Calculated minimum direct gap and electron affinity of films with (100) faces

The table lists minimum direct gap and electron affinity for 15 films with (100) faces, calculated with PBEsol in GPAW. All structures were first relaxed with r2SCAN and then used as input.

| crystal | crystal structure | film | minimum direct gap (eV) | electron affinity (eV) |
|---|---|---|---|---|
| CaSO4(100) | Cmcm | 10.5 Å | 5.721 | 1.71 |
| SiO2(100) | rutile | 8.4 Å | 4.680 | 3.78 |
| Li2GeO3(100) | Cmc2_1 | 14.5 Å | 3.865 | 2.31 |
| NaNO2(100) | Imm2 | 7.1 Å | 2.561 | 3.12 |
| CdSeO4(100) | Pmn2_1 | 9.9 Å | 2.406 | 5.65 |
| Zn2CdS3(100) | Cmc2_1 | 17.8 Å | 1.958 | 4.27 |
| RbKS3(100) | Cmc2_1 | 7.4 Å | 1.563 | 2.92 |
| ZrHfS4(100) | I-4m2 | 5.1 Å | 1.501 | 5.05 |
| Cd3SeS2(100) | Imm2 | 10.4 Å | 1.434 | 4.47 |
| AlInAsP(100) | Pmn2_1 | 10.2 Å | 1.095 | 4.18 |
| Cd2TeSe(100) | P4/nmm | 8.3 Å | 0.986 | 3.88 |
| Sn3TeSe2(100) | Immm | 4.4 Å | 0.923 | 3.61 |
| SiGe(100) | Ama2 | 9.8 Å, H-capped | 0.897 | 3.56 |
| RbAuI3(100) | C2/m | 17.6 Å | 0.728 | 4.22 |
| KCdSb(100) | P4/nmm | 9.6 Å | 0.303 | 2.85 |

No clear relation between electron affinity and minimum direct gap is seen in this table. The 4 crystals that contain selenium have a mean electron affinity of 4.40 eV. For the others the mean is 3.45 eV. CdSeO4(100) has the largest electron affinity, at 5.65 eV. CaSO4(100) has the smallest, at 1.71 eV.